Below are calculated values of the band gap and energy above the bulk for 18 single layers that contain sulfur, obtained with rev-vdW-DF2 in Quantum ESPRESSO 7.5.

| crystal | band gap (eV) | energy above the bulk (J/m²) |
|---|---|---|
| Zn2In2S5 | 0.00 | 0.741 |
| ZrPtTe2S2 | 0.00 | 0.398 |
| ZrHfTe2S2 | 0.00 | 0.332 |
| CoSO | 0.00 | 0.635 |
| NiSBr | 0.00 | 0.284 |
| Ga2AgSbS5 | 0.00 | 0.302 |
| VS2 | 0.00 | 0.460 |
| TaSnS4 | 0.00 | 0.328 |
| NiPtS2 | 0.00 | 0.590 |
| Ge3SnAsS2Cl | 0.15 | 0.420 |
| Hf4TiSnS12 | 0.46 | 0.311 |
| HfPtSe2S2 | 0.52 | 0.343 |
| ZrPtSe2S2 | 0.58 | 0.342 |
| Ge5Sn3Se5S3 | 0.83 | 0.480 |
| Pb4TeSe2S | 1.20 | 0.419 |
| WMoSeS3 | 1.74 | 0.372 |
| W3Se2S4 | 1.81 | 0.367 |
| CdSnP2S6 | 1.93 | 0.258 |

Across this set, knowing the energy above the bulk of a crystal says little about its band gap. Ge3SnAsS2Cl and Pb4TeSe2S differ little in energy above the bulk, at 0.420 J/m² and 0.419 J/m², but clearly in band gap, at 0.15 eV and 1.20 eV.